The densities of 11 crystals that contain cadmium have been calculated with r2SCAN, using VASP 6.6.1. The results are collected in the following table. Unlike the other columns, the mean atomic mass follows directly from the formula.

```
crystal,mean atomic mass (u),density (g/cm³)
Cd7Pt3 (Im-3m),137.2,10.7
Zn2Cd2HgTe5 (Cm),119.4,6.1
Ca5CdO6 (P2/m),34.1,4.1
Mg2ZnCdTe4 (Cm),92.1,4.7
CdSnO3 (R32),55.8,7.1
CdHg3Te2Se2 (Cmm2),140.9,7.2
Zn2CdSeS2 (P3m1),64.4,4.8
CdHg3Te4 (R3m),153.1,7.2
Zn2CdSb2 (P-3m1),97.3,6.7
CdAg2SnTe2Se2 (Fmm2),107.5,5.8
CdSnBi2 (I-42d),162.3,7.0
```

A tendency is seen for the density to rise with the mean atomic mass: a higher mean atomic mass mostly goes with a higher density. Against the trend, a higher mean atomic mass is found for CdAg2SnTe2Se2 than for CdSnO3 (107.5 u and 55.8 u), whereas the density of CdAg2SnTe2Se2 is lower: 5.8 g/cm³, compared with 7.1 g/cm³. The lower density of CdAg2SnTe2Se2 compared with CdSnO3 is accounted for by its volume per atom of 30.89 Å³, against 13.00 Å³. As density is mean atomic mass over volume per atom, this difference in volume more than offsets the heavier atoms of CdAg2SnTe2Se2. The lowest density was calculated for Ca5CdO6 and the highest for Cd7Pt3, with values of 4.1 g/cm³ and 10.7 g/cm³ respectively.